**Table of crystals of space group R3m with their computed density of states near the Fermi level and mean nearest-neighbour distance**

Let's start with the table. It holds the density of states near the Fermi level and mean nearest-neighbour distance of 9 crystals of space group R3m, all computed with PBEsol in VASP.

| crystal | DOS within 0.2 eV of the Fermi level (states/eV per atom) | mean nearest-neighbour distance (Å) |
|---|---|---|
| Co4AgPdSn2 | 1.34 | 2.5658 |
| Nb3WMo3 | 0.84 | 2.6897 |
| TiMoN2 | 0.54 | 1.9459 |
| AlCu2Ir | 0.45 | 2.4633 |
| Al2GaAs2N5 | 0.36 | 1.9309 |
| CuAgPdSn | 0.33 | 2.6511 |
| Cu3AgPd2Sn2 | 0.33 | 2.6133 |
| InBAsP | 0.30 | 2.1415 |
| AlSbP2 | 0.15 | 2.4197 |

Knowing the density of states near the Fermi level of a crystal here doesn't let you guess its mean nearest-neighbour distance. There is no clear pattern between them. If you scan the mean nearest-neighbour distance column, the top value belongs to Nb3WMo3 with 2.6897 Å and the bottom value to Al2GaAs2N5 with 1.9309 Å.